# Films that contain lead compared by electron affinity and band gap

With SCAN in VASP, we calculate the electron affinity and band gap of 7 films that contain lead and list them below. All structures here are relaxed beforehand with PBE.

| crystal | crystal structure | film | electron affinity (eV) | band gap (eV) |
|---|---|---|---|---|
| PbS(110) | rock salt | 8.5 Å | 3.283 | 1.613 |
| Sn4PbTe5(110) | I4/mmm | 12.9 Å | 3.640 | 0.580 |
| PbSe(001) | rock salt | 18.6 Å | 3.654 | 1.091 |
| SnPbSe2(100) | P4/nmm | 6.5 Å | 4.080 | 0.611 |
| Pb2SeS(11-20) | R-3m | 10.8 Å | 4.376 | 0.260 |
| PbCO3(001) | Pnma | 17.1 Å | 2.639 | 3.663 |
| Ge2PbTe3(11-20) | – | 13 Å, Pb at the surface | 3.701 | 0.497 |

Crystals with a larger electron affinity mostly have a smaller band gap. The tendency fails for PbSe(001) against Sn4PbTe5(110): the electron affinity of PbSe(001) is larger (3.654 eV versus 3.640 eV), and still its band gap is larger (1.091 eV versus 0.580 eV). The band gap is largest for PbCO3(001) and smallest for Pb2SeS(11-20): 3.663 eV against 0.260 eV.